Table of distance to the site's neighbours and density of states near the Fermi level for point defects in crystals that contain selenium

Listed below are 6 point defects in crystals that contain selenium. For each, the distance to the site's neighbours and density of states near the Fermi level were calculated with PBEsol, using CP2K.

| crystal | crystal structure | defect | mean distance to neighbours (Å) | DOS within 0.4 eV of the Fermi level (states/eV per atom) |
|---|---|---|---|---|
| Cd2SnSe3 | P-3m1 | Sb-doped, cell of 24 atoms | 2.933 | 0.134 |
| GeSnSe4 | – | 25% Sb, sheet | 2.741 | 0.250 |
| AgSnSe2 | R-3m | In-doped, cell of 28 atoms | 2.839 | 0.284 |
| NbWSe4 | – | 25% Bi, sheet | 2.837 | 0.359 |
| LaY3Se4 | Pm-3m | Lu-doped, cell of 32 atoms | 2.773 | 0.497 |
| NbSeS | – | 25% P, sheet | 2.461 | 0.758 |

Crystals with a higher density of states near the Fermi level mostly have a smaller distance to the site's neighbours. This is a tendency, and exceptions occur. Against the trend, the distance to the site's neighbours of NbWSe4 with 25% Bi is larger than that of GeSnSe4 with 25% Sb, at 2.837 Å against 2.741 Å. This holds although the density of states near the Fermi level of NbWSe4 with 25% Bi is higher, at 0.359 states/eV per atom against 0.250 states/eV per atom. The largest value of the distance to the site's neighbours is 2.933 Å, for Sb-doped Cd2SnSe3. The smallest is 2.461 Å, for NbSeS with 25% P.